Computed volume per atom, Debye temperature and Poisson's ratio for a set of crystals of space group Pmm2

For 15 crystals of space group Pmm2 I computed the volume per atom, Debye temperature and Poisson's ratio with PET-OMat-S in UPET 0.3.1. The table gives the results.

| crystal | volume per atom (Å³) | elastic Debye temperature (K) | Poisson's ratio |
|---|---|---|---|
| InCu6Bi | 15.300 | 250.6 | 0.3354 |
| ZrWN2 | 11.206 | 588.0 | 0.2520 |
| Fe8Co4NiPd3 | 12.345 | 270.0 | 0.3669 |
| NaScBi2As2 | 26.147 | 164.4 | 0.3133 |
| Ti3Zn | 16.468 | 272.8 | 0.3967 |
| HfNbW2Si4 | 16.070 | 330.0 | 0.3423 |
| Co4NiCu5Pt2 | 12.202 | 336.7 | 0.3418 |
| TiAlNi6 | 11.534 | 432.9 | 0.3389 |
| TaCrN2 | 9.584 | 626.0 | 0.2325 |
| CuIrMo2 | 14.454 | 362.4 | 0.3335 |
| TiGa2InSb4 | 32.192 | 150.2 | 0.3843 |
| NiCuPdSn | 14.664 | 263.5 | 0.3812 |
| In2Ni3Cu3Sb2 | 16.620 | 254.3 | 0.3582 |
| AlGaIn2SbAs3 | 28.020 | 260.0 | 0.2651 |
| Cu3SbTe4 | 28.550 | 136.5 | 0.4100 |

Broadly, the Debye temperature falls as the volume per atom rises across the table, though not in every case. One exception is Ti3Zn: its volume per atom is larger than that of InCu6Bi (16.468 Å³ against 15.300 Å³), yet its Debye temperature is higher (272.8 K against 250.6 K).

HfNbW2Si4 likewise does not follow the tendency when compared with Fe8Co4NiPd3. Its volume per atom is larger (16.070 Å³ versus 12.345 Å³), but its Debye temperature is higher (330.0 K versus 270.0 K). Split by whether they contain antimony, the crystals give mean volumes per atom of 26.346 Å³ (the 4 that do) and 14.543 Å³ (the rest).

These calculations do not show whether all of these crystals can be made, and some of them exist only on paper.